## Table of mean nearest-neighbour distance and band gap for sheets that contain silicon

For 11 sheets that contain silicon the calculated mean nearest-neighbour distance and band gap are given below. The calculations used PBEsol and were run in the unnamed code.

\begin{tabular}{lrr}
\hline
crystal & mean nearest-neighbour distance (Å) & band gap (eV) \\
\hline
SiSnTe3S & 2.557 & 0.00 \\
Si2Sn2Te5SeS2 & 2.534 & 0.00 \\
Si2Sn2Te3Se3S2 & 2.492 & 0.00 \\
Si2Sn2TeSe5S2 & 2.458 & 0.00 \\
SiSnSe3S & 2.447 & 0.15 \\
SiSnP2 & 2.369 & 1.14 \\
Si6GeSn5P12 & 2.341 & 1.25 \\
Si3GeSn2P6 & 2.330 & 1.35 \\
Si3Ge2SnP6 & 2.310 & 1.48 \\
SiGeP2 & 2.295 & 1.63 \\
Si4BrN4Cl3 & 1.999 & 2.68 \\
\hline
\end{tabular}

Averaged over the 5 crystals that contain sulfur, the band gap is 0.03 eV. For the rest it is 1.59 eV. On the whole, the band gap falls as the mean nearest-neighbour distance rises: where the mean nearest-neighbour distance is larger, the band gap is mostly smaller.